Formation energies in crystals that contain calcium

The formation energies shown here were calculated for 11 crystals that contain calcium with GPAW at the PBEsol level. Mean atomic masses are taken from the formulas, not from the calculations.

| crystal | mean atomic mass (u) | formation energy (eV/atom) |
|---|---|---|
| CaPt5 (P6/mmm) | 169.25 | -0.49 |
| BaCa2Sb2 (Cmc2_1) | 92.20 | -1.05 |
| CsKCa2Sb2 (Pmmm) | 82.61 | -0.56 |
| CaMg2Sb2 (P-3m1) | 66.44 | -0.73 |
| Ba2Ca2HgPd3O8 (P4/mmm) | 62.67 | -1.62 |
| BaCaIrO4 (I4mm) | 61.95 | -1.96 |
| CaHfNi4Si4 (C2/m) | 56.57 | -0.74 |
| CaGa2S4 (Cccm) | 43.97 | -1.15 |
| Ca2ZnP2 (I4/mmm) | 41.50 | -0.83 |
| CaMg2 (P6/mmm) | 29.56 | -0.05 |
| CaLuB6C6 (R3m) | 25.14 | -0.02 |

- No crystal in the table exceeds the formation energy of CaLuB6C6, -0.02 eV/atom, and none falls below that of BaCaIrO4, -1.96 eV/atom.
- Mean atomic mass and formation energy do not appear to be linked in any clear way here.
- Averaged over the 3 crystals that contain barium, the formation energy is -1.54 eV/atom. For the remaining crystals it is -0.57 eV/atom.